We calculated the volume per atom, formation energy and net spin moment per atom outside the frozen 4f shells of 10 crystals of three elements with PBE+U in VASP 6.6.1. The results are collected in the table. Only the chemical formula is needed for the mean atomic mass, so it is not a result of the calculations.

| crystal | mean atomic mass (u) | volume per atom (Å³) | formation energy (eV/atom) | net moment per atom, without frozen 4f (μB) |
|---|---|---|---|---|
| Gd4TbTl3 (I4/mcm) | 175.13 | 29.6 | -0.297 | 3.77 |
| Pr2EuSe4 (I-42d) | 107.09 | 26.7 | -2.217 | 1.00 |
| Eu4Dy6Si17 (Imm2) | 76.31 | 21.1 | -0.548 | 1.05 |
| EuEr4Zn15 (R-3m) | 90.08 | 19.4 | -0.209 | 0.37 |
| GdDyBe2 (Pbcm) | 84.44 | 19.4 | 0.149 | 1.90 |
| Ho3Mn2O7 (Cmcm) | 59.72 | 12.7 | -3.147 | 0.00 |
| SmMnO3 (Pnma) | 50.66 | 12.2 | -2.998 | 0.80 |
| SmCrO3 (Pnma) | 50.07 | 11.8 | -3.176 | 0.00 |
| DyVO3 (Pnma) | 52.29 | 11.6 | -3.306 | 0.00 |
| TmCrO3 (Pnma) | 53.78 | 11.1 | -3.248 | 0.00 |

The formation energy and the net spin moment per atom outside the frozen 4f shells tend to rise together: a higher formation energy usually comes with a larger net spin moment per atom outside the frozen 4f shells. EuEr4Zn15 and Pr2EuSe4 run against this tendency. The formation energy is -0.209 eV/atom for EuEr4Zn15 and -2.217 eV/atom for Pr2EuSe4, but the net spin moment per atom outside the frozen 4f shells of EuEr4Zn15, 0.37 μB, is smaller than that of Pr2EuSe4, 1.00 μB.